## Calculated maximum atomic spin moment and maximum gap near the Fermi level of point defects in crystals that contain nitrogen

This table holds calculated maximum atomic spin moment and maximum gap near the Fermi level for 7 point defects in crystals that contain nitrogen, obtained with HSE06+D3(BJ) in VASP. All structures had first been relaxed with r2SCAN.

```
crystal     crystal structure                      defect  max. spin moment of an atom (μB)  max. gap near the Fermi level (eV)
LiGe2N3                Cmc2_1  Sb-doped, cell of 36 atoms                             0.229                                2.26
Al2B3N5                   R3m  Pb-doped, cell of 40 atoms                             0.283                                1.44
Mg3ZnSi4N8                 P1                     6.25% O                             0.225                                3.23
Si3Ge3N8                   C2  Al-doped, cell of 28 atoms                             0.116                                4.03
NaSnN                  P6_3mc  In-doped, cell of 24 atoms                             0.185                                1.12
SiGe5N8                    Pm                      10% In                             0.512                                2.29
CuCSN                  P6_3mc  Se-doped, cell of 32 atoms                             0.347                                1.52
```

- The smallest maximum gap near the Fermi level in the table belonged to In-doped NaSnN (1.12 eV), the largest to Al-doped Si3Ge3N8 (4.03 eV).
- No clear relation between maximum atomic spin moment and maximum gap near the Fermi level showed up in this table.
- The mean maximum gap near the Fermi level was 3.18 eV for the 3 crystals that contain silicon, against 1.58 eV for the rest.